**Comparison of crystals that contain copper by band gap, minimum optical phonon frequency and maximum zone-centre phonon frequency without LO shift**

Below are the band gap, minimum optical phonon frequency and maximum zone-centre phonon frequency without LO shift of 10 crystals that contain copper, obtained from rev-vdW-DF2 calculations in CP2K.

\begin{tabular}{lrrr}
\hline
crystal & band gap (eV) & min. optical phonon at Γ (cm⁻¹) & max. phonon at Γ, no LO shift (cm⁻¹) \\
\hline
Cu3As (ReO3 type) & 1.031 & -115.92 & 316 \\
Cu3P (ReO3 type) & 0.756 & -60.46 & 423 \\
K2CuAsCl6 (Fm-3m) & 0.357 & -48.98 & 283 \\
TaCuAg2Te4 (P-42m) & 1.130 & -38.00 & 214 \\
Ga3CuAs2Se2 (P-4m2) & 0.000 & -37.93 & 267 \\
InCuTe2 (P-4m2) & 0.000 & 40.01 & 171 \\
GaCuS2 (I-42d) & 0.445 & 43.83 & 340 \\
Nb2AlCu (Pmmm) & 0.000 & 70.85 & 341 \\
CuAu (P4/mmm) & 0.000 & 145.31 & 204 \\
NiCu2 (I4/mmm) & 0.000 & 173.25 & 253 \\
\hline
\end{tabular}

TaCuAg2Te4 and Ga3CuAs2Se2 have nearly the same minimum optical phonon frequency, −38.00 cm⁻¹ and −37.93 cm⁻¹, but clearly different values of band gap, 1.130 eV and 0.000 eV. Ordered by minimum optical phonon frequency, the crystals fall roughly into the reverse order of band gap. The trend does not hold for TaCuAg2Te4 relative to Cu3P. The minimum optical phonon frequency is higher for TaCuAg2Te4 (−38.00 cm⁻¹) than for Cu3P (−60.46 cm⁻¹), while the band gap is larger for TaCuAg2Te4 (1.130 eV) than for Cu3P (0.756 eV).

In the table of phonon frequencies, a negative value marks an imaginary frequency, which shows that the structure is not stable in this form.